We calculated the minimum direct gaps of 11 crystals of three elements with revTPSS, using VASP 6.6.1, and list them in the following table. The geometries come from a prior relaxation with PBEsol. The listed mean atomic mass derives from composition alone, not from the calculations.

```
crystal,structure,mean atomic mass (u),minimum direct gap (eV)
Na4AgCl5,Immm,37.7,3.226
ZrTiO4,Cm,33.8,3.076
Al3SbAs2,Imm2,58.8,1.065
MgZnO2,R-3m,30.4,2.959
GaAlSb2,P3m1,85.1,0.431
HfTiS4,Pmmn,59.1,0.750
LiNbF6,R-3,26.7,5.611
YInN2,C2/m,57.9,0.622
Cd2TeSe,P3m1,107.8,0.455
InBiO3,R-3,74.4,1.667
TaAlO4,Cmc2_1,45.3,3.349
```

The largest minimum direct gap in the table belongs to LiNbF6 (5.611 eV), the smallest minimum direct gap to GaAlSb2 (0.431 eV). In most cases, the larger the minimum direct gap, the lower the mean atomic mass. The trend does not hold for InBiO3 and YInN2, among others: InBiO3 has the larger minimum direct gap of the two (1.667 eV against 0.622 eV) but a higher mean atomic mass (74.4 u against 57.9 u).